### Crystals that contain titanium: Debye temperature, formation energy, bulk modulus and shear modulus

The table holds calculated Debye temperature, formation energy, bulk modulus and shear modulus for 17 crystals that contain titanium. All runs used PET-OMat-S in UPET 0.3.1.

```
crystal	structure	elastic Debye temperature (K)	formation energy (eV/atom)	bulk modulus (GPa)	shear modulus (GPa)
TiCu2AgW	I4mm	285	0.22	144	46
HfTi5Sn4	P4/m	332	-0.26	103	55
TiRu2Mo	P4/mmm	447	-0.27	236	106
Ti4Co3Ni	Im-3m	341	-0.37	151	38
TiCoNiSi6	I4mm	550	-0.37	138	70
TiFe	CsCl type	530	-0.42	183	94
Ti4Ni7Ge6	Im-3m	390	-0.51	154	58
TiMnRhGe	F-43m	482	-0.59	191	103
Ti4V2CN	P-3m1	442	-0.59	148	49
TiAlNiRu	P4mm	487	-0.66	178	88
Ti2TaAlRu4	P4/mmm	452	-0.72	211	111
ZrTiSiN	R3m	389	-1.09	154	42
HfTi2CN2	P-3m1	673	-1.52	247	165
Y3TiN4	Cmmm	648	-1.68	172	126
Zr2Ti3N5	C2/m	701	-1.74	249	133
ZrTi2N3	Immm	718	-1.75	247	136
ZrHfTi2N4	Cmmm	619	-1.76	261	138
```

I find the highest bulk modulus for ZrHfTi2N4 (261 GPa) and the lowest for HfTi5Sn4 (103 GPa). I see a tendency for a higher bulk modulus to go with a higher shear modulus. It is not without exceptions. I note an exception in ZrTiSiN and TiCoNiSi6. The bulk modulus is 154 GPa for ZrTiSiN and 138 GPa for TiCoNiSi6, and the shear modulus is 42 GPa and 70 GPa, so the shear modulus of ZrTiSiN is lower. Likewise, Ti4Co3Ni and HfTi5Sn4 do not follow the pattern. The higher bulk modulus belongs to Ti4Co3Ni (151 GPa vs. 103 GPa for HfTi5Sn4), while the shear modulus of Ti4Co3Ni, 38 GPa, is lower than that of HfTi5Sn4, 55 GPa. Averaged over the 4 crystals that contain zirconium, the bulk modulus is 228 GPa, against 174 GPa for the rest.